The table lists mean nearest-neighbour distance, degree of spin polarisation near the Fermi level and net spin moment per atom for 6 crystals of space group P-6m2, calculated with PBE in VASP. Calculations of this kind do not show whether all of these crystals can be made, and some exist only on paper.

| crystal | mean nearest-neighbour distance (Å) | degree of spin polarisation (%) | net moment per atom (μB) |
|---|---|---|---|
| Y2MnCrO6 | 2.0123 | 99.93 | 0.7 |
| Co3Mo | 2.5021 | 38.20 | 1.0 |
| FePt9 | 2.7205 | 0.99 | 0.4 |
| Co2PdIrGe2 | 2.5080 | 37.94 | 0.4 |
| Cr3Fe3Pb2 | 2.4677 | 18.73 | 0.9 |
| Sc2CuPbO6 | 2.0513 | 41.36 | 0.0 |

Values of mean nearest-neighbour distance run from 2.0123 Å (Y2MnCrO6) up to 2.7205 Å (FePt9). Where the degree of spin polarisation near the Fermi level is higher, the mean nearest-neighbour distance is usually smaller. One case against the tendency is Co3Mo versus Cr3Fe3Pb2: degree of spin polarisation near the Fermi level 38.20 % against 18.73 %, but mean nearest-neighbour distance 2.5021 Å against 2.4677 Å, so the mean nearest-neighbour distance of Co3Mo is larger.